# Densities of states near the Fermi level in a set of crystals of the Cu3Au type

For 9 crystals of the Cu3Au type, the densities of states near the Fermi level were obtained from WC calculations carried out with FLEUR MaX-R8.1, and the results are collected in the following table. The atomic positions and cell shapes had been optimized beforehand with PBE. The mean atomic mass is obtained from the formula, not from the computational results.

```
crystal  DOS within 0.2 eV of the Fermi level (states/eV per atom)  mean atomic mass (u)
Cu3Ge                                                        0.329                 65.82
Fe3Ni                                                        1.317                 56.56
Cu3Pt                                                        0.454                 96.43
Fe3Pd                                                        1.156                 68.49
TaAg3                                                        1.868                126.14
FeCo3                                                        1.065                 58.16
InAg3                                                        0.309                109.61
Fe3Pt                                                        1.148                 90.65
Al3Ag                                                        0.350                 47.20
```

The density of states near the Fermi level and the mean atomic mass show no evident connection across these crystals. The extremes of the density of states near the Fermi level in this set are TaAg3, at 1.868 states/eV per atom, and InAg3, at 0.309 states/eV per atom, the former being the highest and the latter the lowest. A mean density of states near the Fermi level of 1.171 states/eV per atom is found for the 4 entries that contain iron, against 0.662 states/eV per atom for the rest of the table. In the series Fe3Ni 1.317 states/eV per atom, Fe3Pd 1.156 states/eV per atom, Fe3Pt 1.148 states/eV per atom, where a single element is replaced by the next one down its group, the density of states near the Fermi level decreases at every step.